### Crystals that contain magnesium: density and volume per atom

This table gives calculated values of density and volume per atom for 11 crystals that contain magnesium. The calculations were done with r2SCAN in VASP 6.6.1. Unlike the other columns, the mean atomic mass is simply worked out from the formula of each crystal.

| crystal | structure | mean atomic mass (u) | density (g/cm³) | volume per atom (Å³) |
|---|---|---|---|---|
| MgO | CsCl type | 20.15 | 3.69 | 9.1 |
| KMgF3 | cubic perovskite | 24.08 | 3.20 | 12.5 |
| Mg2Si | antifluorite | 25.56 | 2.01 | 21.1 |
| MgSi | Cmcm | 26.20 | 2.50 | 17.4 |
| MgS | P6_3mc | 28.18 | 2.07 | 22.6 |
| MgS | wurtzite | 28.18 | 2.07 | 22.6 |
| SrMg2O3 | I4/mmm | 30.70 | 4.07 | 12.5 |
| CsMg3 | Pmm2 | 51.46 | 2.26 | 37.9 |
| Mg3CdSe4 | I4/mmm | 62.65 | 4.90 | 21.2 |
| MgTe | P6_3mc | 75.95 | 3.74 | 33.7 |
| MgI2 | fluorite | 92.70 | 4.36 | 35.3 |

The largest volume per atom in this table is that of CsMg3, 37.9 Å³, while the smallest is that of MgO, 9.1 Å³. As a rule, crystals with a larger volume per atom also have a higher mean atomic mass, though there are exceptions. Compared with SrMg2O3, Mg2Si has the larger volume per atom (21.1 Å³ against 12.5 Å³), yet its mean atomic mass of 25.56 u is lower than the 30.70 u of SrMg2O3. Mg2Si and Mg3CdSe4 have nearly the same volume per atom (21.1 Å³ and 21.2 Å³), but their mean atomic mass differs clearly: 25.56 u against 62.65 u.